### Table of band gap, electron affinity and ionisation energy for films that contain tellurium

Listed here are band gap, electron affinity and ionisation energy for 10 films that contain tellurium. The values were obtained from calculations with PBE in GPAW 26.7.0.

```
crystal,crystal structure,film,band gap (eV),electron affinity (eV),ionisation energy (eV)
AlCuTe2(110),I-42d,10.8 Å,0.96,4.1,5.0
ZnTe(110),zinc blende,4.4 Å,2.33,3.1,5.4
Zn3Te2O(10-10),–,"11 Å, O at the surface",0.60,4.5,5.1
MgCd2Te3(11-20),P3m1,4.7 Å,2.20,3.4,5.6
MgCdTe2(11-20),R3m,9.3 Å,1.88,3.7,5.6
CdTe(11-20),wurtzite,9.4 Å,1.57,3.9,5.4
Si5Te2S8(110),–,"10 Å, Te at the surface",1.64,4.1,5.8
HgTe(10-10),P3_121,10.9 Å,0.93,4.2,5.1
Pb5TeS4(100),C2/m,12.4 Å,0.78,3.8,4.6
Zn3TeSe2(10-10),–,"10 Å, Te at the surface",1.09,3.8,4.9
```

In general, the electron affinity is smaller where the band gap is larger. One exception is given by Si5Te2S8(110) and Pb5TeS4(100), with values of band gap of 1.64 eV and 0.78 eV and values of electron affinity of 4.1 eV and 3.8 eV. Here the crystal with the larger band gap, Si5Te2S8(110), has the larger electron affinity. The 3 crystals that contain cadmium have a mean band gap of 1.88 eV, against 1.19 eV for the remaining crystals.